For 6 crystals that contain sodium, formation energy, Young's modulus, bulk modulus and birefringence were calculated with PBEsol using VASP 6.6.1. The results are listed below.

| crystal | formation energy (eV/atom) | Young's modulus (GPa) | bulk modulus (GPa) | birefringence, extraordinary less ordinary index |
|---|---|---|---|---|
| RbNa3F4 (Pm-3m) | -2.57 | 55.05 | 39 | 0.00 |
| Cs3NaF4 (Pm-3m) | -2.56 | 31.78 | 28 | 0.00 |
| NaZnF3 (cubic perovskite) | -2.44 | 83.56 | 83 | 0.00 |
| Na4Br3F (Pm-3m) | -1.81 | 34.18 | 24 | 0.00 |
| BaNa4S2Cl2 (P4/mmm) | -1.44 | 20.03 | 23 | 0.13 |
| CsNa2As (Heusler) | -0.28 | 11.34 | 21 | 0.00 |

Values of formation energy range from -2.57 eV/atom for RbNa3F4 to -0.28 eV/atom for CsNa2As. Formation energy and bulk modulus tend to move in opposite directions: where formation energy is higher, bulk modulus is usually lower. NaZnF3 and RbNa3F4 do not fit this pattern. Formation energy is higher for NaZnF3 (-2.44 eV/atom against -2.57 eV/atom), while its bulk modulus is higher (83 GPa against 39 GPa).